Indium-doped crystals: distance to the site's neighbours and change in volume per atom

For 7 indium-doped crystals, distance to the site's neighbours and change in volume per atom were calculated with PBE+D3(BJ), using VASP 6.6.1.

```
crystal	crystal structure	defect	mean distance to neighbours (Å)	change in volume (%)
W4Se7S	P3m1	In-doped, cell of 36 atoms	2.7218	2.202
ZrHf2Se6	P-3m1	In-doped, cell of 36 atoms	2.7443	-0.302
ZrSnSe4	P2/m	In-doped, cell of 24 atoms	2.7807	-0.464
WMoSe3S	P3m1	In-doped, cell of 24 atoms	2.6263	3.384
WMoS4	P-3m1	In-doped, cell of 48 atoms	2.5309	1.655
Mo2SeS3	C2/m	In-doped, cell of 24 atoms	2.5917	3.194
SnO	P4/nmm	In-doped, cell of 32 atoms	2.3419	-1.080
```

Sorting by the change in volume per atom leaves the distance to the site's neighbours without a clear pattern. The distance to the site's neighbours is largest for In-doped ZrSnSe4, at 2.7807 Å, and smallest for In-doped SnO, at 2.3419 Å.